### A comparison of Debye temperature and elastic constant C44 among crystals of space group P4mm that contain copper

For each of 12 crystals of space group P4mm that contain copper, we calculated the Debye temperature and elastic constant C44 with MACE-MPA-0, using MACE.

```
crystal     elastic Debye temperature (K)  C44 (GPa)
Mg2ZnCuO4                             551       85.9
Al2NiCuRu2                            469      112.2
NbAlCoCu                              443       96.8
CoNiCu2                               420       99.4
TiAlCu2                               405       96.7
TaAlCoCu                              390       98.2
TiCuRuW                               338       86.1
Co2CuAg                               317       70.0
NiCuPtMo9                             317       86.2
NiCu2Ag                               314       71.2
Cu2AgPt                               261       68.6
TiCuAgRu                              255       53.7
```

There is a general trend for the elastic constant C44 and the Debye temperature to rise together, although it does not hold for every crystal. Compare TaAlCoCu and Mg2ZnCuO4. The elastic constant C44 of TaAlCoCu (98.2 GPa) is higher than that of Mg2ZnCuO4 (85.9 GPa), but the Debye temperature of TaAlCoCu (390 K) is lower than that of Mg2ZnCuO4 (551 K).

Compare Mg2ZnCuO4 (elastic constant C44 85.9 GPa, Debye temperature 551 K) with TiCuRuW (elastic constant C44 86.1 GPa, Debye temperature 338 K). The elastic constant C44 nearly agrees, while the Debye temperature does not. Mean elastic constant C44: 65.9 GPa for the 4 crystals that contain silver, 95.2 GPa for all others.